Crystals that contain aluminium, with calculated formation energy, bulk modulus and mean nearest-neighbour distance

This entry gives formation energy, bulk modulus and mean nearest-neighbour distance for 15 crystals that contain aluminium. The values come from PET-OMAD-S calculations in UPET 0.3.1.

| crystal | structure | formation energy (eV/atom) | bulk modulus (GPa) | mean nearest-neighbour distance (Å) |
|---|---|---|---|---|
| Sc4Al2InN7 | Cm | -1.49 | 204.94 | 2.139 |
| Al6PN5 | P31m | -1.22 | 166.82 | 1.931 |
| Al6CuRu2 | C2/m | -0.45 | 134.55 | 2.589 |
| Sc2AlC2 | I4/mmm | -0.46 | 126.72 | 2.067 |
| TiAl4Mo | Amm2 | -0.30 | 120.47 | 2.681 |
| HfNbAl6 | Cmmm | -0.39 | 111.57 | 2.730 |
| AlInS3 | R-3 | -0.83 | 87.60 | 2.426 |
| Al2InPt | P-3m1 | -0.43 | 78.30 | 2.571 |
| AlInBAs3 | Imm2 | 0.00 | 75.95 | 2.336 |
| AlGa5In2P8 | P3m1 | -0.34 | 74.22 | 2.391 |
| AlGaAsP | I2_12_12_1 | -0.42 | 73.53 | 2.388 |
| Al2GaInS6 | Cm | -0.84 | 66.11 | 2.311 |
| Al7InSb3As2P3 | Pm | -0.29 | 62.45 | 2.448 |
| AlIn4SbAs2P2 | C2 | -0.21 | 57.49 | 2.512 |
| AlGa3In2Sb6 | P31m | -0.09 | 44.98 | 2.676 |

Sc4Al2InN7 has the highest bulk modulus in the table, 204.94 GPa. AlGa3In2Sb6 has the lowest bulk modulus, 44.98 GPa. The formation energy mostly runs against the bulk modulus. A higher bulk modulus tends to mean a lower formation energy. An example that breaks the trend is TiAl4Mo, whose bulk modulus of 120.47 GPa is higher than the 66.11 GPa of Al2GaInS6, but whose formation energy of -0.30 eV/atom is higher than the -0.84 eV/atom of Al2GaInS6.